Films with (111) faces: density of states near the Fermi level and work function

Each of the 9 films with (111) faces in the table was calculated with r2SCAN+rVV10 in VASP 6.6.1, and the columns give the density of states near the Fermi level and work function that came out. The crystal structures were relaxed beforehand with PBE, a different method from the one used for these values.

```
crystal	crystal structure	film	DOS within 0.2 eV of the Fermi level (states/eV per atom)	work function (eV)
LaScPt6(111)	–	9 Å, La at the surface	0.85	3.1
AuBi2(111)	–	8 Å, Bi at the surface	0.42	4.1
Al3Ni(111)	Cu3Au type	6.7 Å	0.44	4.3
Ag(111)	fcc	12.0 Å	0.28	4.5
AgAuBi(111)	–	8 Å, Ag at the surface	0.44	4.6
AuBiSb(111)	–	8 Å, Sb at the surface	0.50	4.6
ScPt3(111)	–	9 Å, Sc at the surface	0.91	5.0
CoPd3(111)	Cu3Au type	4.5 Å	1.14	5.1
Ir2P(111)	antifluorite	12.9 Å	0.36	5.1
```

The density of states near the Fermi level does not follow the work function in any clear way across these crystals.